Computed mean nearest-neighbour distance and surface energy of films with (110) faces that contain nitrogen

The table lists 14 films with (110) faces that contain nitrogen together with their mean nearest-neighbour distance and surface energy. All values were calculated with PET-OMat-S in UPET 0.3.1.

<table>
<tr><th>crystal</th><th>crystal structure</th><th>film</th><th>mean nearest-neighbour distance (Å)</th><th>surface energy (J/m²)</th></tr>
<tr><td>ZrTiN2(110)</td><td>P4/mmm</td><td>4.5 Å</td><td>2.1191</td><td>1.127</td></tr>
<tr><td>GeN2(110)</td><td>Pa-3</td><td>6.6 Å</td><td>1.5801</td><td>1.956</td></tr>
<tr><td>HfTi2CN2(110)</td><td>I4/mmm</td><td>8.8 Å</td><td>2.0998</td><td>1.073</td></tr>
<tr><td>NbN(110)</td><td>I4_1md</td><td>4.1 Å</td><td>2.1109</td><td>2.446</td></tr>
<tr><td>Ta3Mo3N4(110)</td><td>P4mm</td><td>4.3 Å</td><td>2.0872</td><td>1.702</td></tr>
<tr><td>ZrHfN2(110)</td><td>P4/mmm</td><td>11.3 Å</td><td>2.2449</td><td>1.179</td></tr>
<tr><td>BN(110)</td><td>zinc blende</td><td>12.8 Å</td><td>1.5351</td><td>2.793</td></tr>
<tr><td>ScN(110)</td><td>rock salt</td><td>6.3 Å</td><td>2.0761</td><td>2.451</td></tr>
<tr><td>AlN(110)</td><td>rock salt</td><td>4.3 Å</td><td>1.9841</td><td>3.326</td></tr>
<tr><td>GaN(110)</td><td>zinc blende</td><td>8.0 Å</td><td>1.9228</td><td>1.745</td></tr>
<tr><td>HfTiCN(110)</td><td>P4/mmm</td><td>6.7 Å</td><td>2.1772</td><td>1.398</td></tr>
<tr><td>Sc4GaN5(110)</td><td>C2/m</td><td>8.9 Å</td><td>2.0589</td><td>2.341</td></tr>
<tr><td>TiNbCN(110)</td><td>P4/mmm</td><td>8.7 Å</td><td>2.1121</td><td>1.011</td></tr>
<tr><td>InN(110)</td><td>rock salt</td><td>8.2 Å</td><td>2.2805</td><td>1.409</td></tr>
</table>

Of all the crystals here, InN(110) has the largest mean nearest-neighbour distance, with 2.2805 Å. The smallest mean nearest-neighbour distance is found for BN(110), with 1.5351 Å. Most crystals with a higher surface energy have a smaller mean nearest-neighbour distance. This is a tendency, not a strict rule.

The tendency does not hold everywhere. Take InN(110) and HfTi2CN2(110). The surface energy of InN(110) is 1.409 J/m² and that of HfTi2CN2(110) is 1.073 J/m², so InN(110) has the higher surface energy. Even so, the mean nearest-neighbour distance of InN(110) is larger than that of HfTi2CN2(110), 2.2805 Å compared with 2.0998 Å. NbN(110) and GaN(110) also go against the tendency. With 2.446 J/m², the surface energy of NbN(110) is higher than the 1.745 J/m² of GaN(110). Its mean nearest-neighbour distance, however, is larger, at 2.1109 Å compared with 1.9228 Å.